In this section we turn to 9 crystals of space group P3_221 that contain oxygen, whose lattice parameter a and band gap were calculated with PBEsol using VASP 6.6.1 and are set out in the table below.

| crystal | a (Å) | band gap (eV) |
|---|---|---|
| AlSbO4 | 5.1923 | 2.64 |
| AlPO4 | 4.9868 | 5.66 |
| HfO2 | 6.1247 | 4.54 |
| AlAsO4 | 5.0499 | 3.97 |
| AlBiO4 | 5.1286 | 1.19 |
| AlNO4 | 4.4127 | 5.51 |
| TiO2 | 5.7131 | 3.39 |
| SiO2 | 4.9583 | 5.70 |
| CO2 | 4.0281 | 6.08 |

The largest band gap in the table belongs to CO2 and the smallest to AlBiO4, the two values being 6.08 eV and 1.19 eV. The lattice parameter a broadly moves against the band gap, so that crystals whose band gap is larger tend to have a lattice parameter a that is smaller. The tendency does not hold everywhere. Compared with AlBiO4, HfO2 has the larger band gap (4.54 eV against 1.19 eV) but a lattice parameter a that is larger, 6.1247 Å against 5.1286 Å. The series AlNO4 5.51 eV, AlPO4 5.66 eV, AlAsO4 3.97 eV, AlSbO4 2.64 eV, AlBiO4 1.19 eV differs only in one element, taken from successively lower rows of the same group, yet the band gap follows no steady course.